### Results for crystals that contain lanthanum: maximum zone-centre phonon frequency without LO shift and band gap

This table holds the calculated maximum zone-centre phonon frequency without LO shift and band gap of 6 crystals that contain lanthanum. The calculations were done in Quantum ESPRESSO 7.5 at the PBE level. The mean atomic mass in the table is not a calculated result. It follows directly from the formula. As a rule, band gaps from PBE are smaller than those found by measurement.

| crystal | structure | max. phonon at Γ, no LO shift (cm⁻¹) | mean atomic mass (u) | band gap (eV) |
|---|---|---|---|---|
| La2BeP2Te | P-6m2 | 895.4 | 79.40 | 1.4 |
| NaLaO2 | R-3m | 471.9 | 48.47 | 2.0 |
| La4SbP3 | Pm-3m | 183.8 | 96.29 | 0.0 |
| LaTe | rock salt | 146.1 | 133.25 | 0.0 |
| SrLaTaZnO6 | F-43m | 830.4 | 56.89 | 2.8 |
| LaIn3 | Cu3Au type | 138.8 | 120.84 | 0.0 |

The mean atomic mass and the band gap tend to move in opposite directions: where the mean atomic mass is higher, the band gap is usually smaller. This does not hold for SrLaTaZnO6 and NaLaO2. The mean atomic mass of SrLaTaZnO6 is higher (56.89 u against 48.47 u), but its band gap of 2.8 eV is larger than the 2.0 eV of NaLaO2.